For 8 crystals of space group I-4m2, the band gaps were calculated with PBEsol, using the unnamed plane-wave code, and are collected in the table that follows. It should be kept in mind that the mean atomic mass follows from the formula alone and is not a computed result.

```
crystal   mean atomic mass (u)  band gap (eV)
MgSe                     51.64           2.45
GaIn2As3                 87.35           0.00
Ga8Sb3P5                 67.37           0.00
SiGe5                    65.21           0.31
RbLiZnS2                 44.38           2.54
GaSb                     95.74           0.00
HgTe                    164.09           0.00
CdSe                     95.69           0.42
```

For the 3 crystals that contain gallium, the mean band gap amounts to 0.00 eV, compared with 1.14 eV for the remainder of the table. On the whole, crystals with a higher mean atomic mass have a smaller band gap. The tendency does not hold in every case. Compare CdSe and Ga8Sb3P5: the former has the higher mean atomic mass (95.69 u against 67.37 u), but its band gap is larger (0.42 eV against 0.00 eV).